# Poisson's ratio and shear modulus in crystals that contain indium

This table covers 17 crystals that contain indium. Its columns hold the Poisson's ratio and shear modulus, which we obtain from MACE-MPA-0 calculations in MACE. The formula gives the mean atomic mass directly, independent of the calculations.

\begin{tabular}{lrrrr}
\hline
crystal & structure & Poisson's ratio & shear modulus (GPa) & mean atomic mass (u) \\
\hline
Cs2InAuI6 & P4/mmm & 0.31 & 8 & 133.90 \\
In2CuAg & Pmm2 & 0.40 & 8 & 100.26 \\
In4Cu & Ccce & 0.40 & 9 & 104.57 \\
Mg2InAgS4 & I-42m & 0.37 & 16 & 49.94 \\
InSb & zinc blende & 0.32 & 17 & 118.29 \\
GaIn3Sb4 & Pmm2 & 0.30 & 19 & 112.65 \\
In2CuAsSe2 & I-4m2 & 0.33 & 20 & 87.67 \\
In4SbAsP2 & I-42m & 0.33 & 21 & 89.74 \\
Al2In4B2SbAs7 & Amm2 & 0.33 & 22 & 73.82 \\
AlIn5As2P4 & P3m1 & 0.31 & 27 & 72.90 \\
Sc2InCo & P4/mmm & 0.31 & 37 & 65.92 \\
Al2GaIn2P5 & Cm & 0.30 & 38 & 50.82 \\
InCuGeSnO6 & R3 & 0.33 & 47 & 46.57 \\
TaInO4 & P2/c & 0.32 & 65 & 59.96 \\
CrInO3 & Pna2\_1 & 0.31 & 78 & 42.96 \\
AlGaInN3 & P3m1 & 0.28 & 81 & 42.26 \\
YScInN3 & I4mm & 0.23 & 94 & 48.45 \\
\hline
\end{tabular}

If we take the 3 crystals that contain oxygen, their shear modulus averages 63 GPa. The rest average 30 GPa. On the whole, the crystals with the higher mean atomic mass have the lower shear modulus. Al2In4B2SbAs7 and Mg2InAgS4 break the tendency. The mean atomic mass is higher for Al2In4B2SbAs7 (73.82 u, against 49.94 u), while the shear modulus is higher for Al2In4B2SbAs7 (22 GPa, against 16 GPa). We find a further counterexample in InSb and In2CuAg. The mean atomic mass of InSb is higher (118.29 u compared with 100.26 u), but the shear modulus of InSb is higher than that of In2CuAg, at 17 GPa against 8 GPa.